## Films with (100) faces compared by ionisation energy, surface energy, electron affinity and band gap

The table below lists the ionisation energy, surface energy, electron affinity and band gap of 13 films with (100) faces, all calculated with r2SCAN in VASP 6.6.1.

```
crystal          crystal structure    film  ionisation energy (eV)  surface energy (J/m²)  electron affinity (eV)  band gap (eV)
PaSb2(100)                  P4/nmm   8.6 Å                     4.5                   0.98                     4.3            0.2
Ga2In3As5(100)                Imm2   8.4 Å                     5.2                   0.59                     3.9            1.3
PbO2(100)                   rutile   5.0 Å                     8.1                   0.96                     6.9            1.1
KH2N(100)                 P4_2/ncm  12.4 Å                     3.6                   0.14                     1.1            2.5
HfWO4(100)                  P4/nmm   3.5 Å                     3.9                   1.09                     3.6            0.3
Ga6Sb2AsP3(100)                 C2  12.3 Å                     5.1                   0.62                     4.0            1.1
Ag2HgSiTe4(100)              I-42m   9.4 Å                     5.4                   0.40                     4.9            0.5
Ca4P2O(100)                 I4/mmm   4.5 Å                     3.2                   0.78                     1.8            1.4
MnSeO3(100)                   Pnma   9.0 Å                     5.8                   0.57                     3.8            2.0
CsRbO2(100)                   Imm2  10.5 Å                     2.0                   0.42                     0.6            1.4
AlIn2SbAs2(100)               Imm2   8.5 Å                     5.1                   0.55                     3.8            1.3
ThAgPO(100)                 P4/nmm   4.0 Å                     4.1                   1.17                     3.6            0.5
Sc2GaN3(100)                Cmc2_1  10.7 Å                     3.1                   1.65                     1.7            1.4
```

The electron affinity ranges from 0.6 eV for CsRbO2(100) to 6.9 eV for PbO2(100). Compare the electron affinity with the ionisation energy: where one is larger, the other is usually higher too. A counterexample is found in PaSb2(100) and MnSeO3(100): 4.3 eV against 3.8 eV in electron affinity, so PaSb2(100) has the larger electron affinity, but 4.5 eV against 5.8 eV in ionisation energy, so its ionisation energy is lower.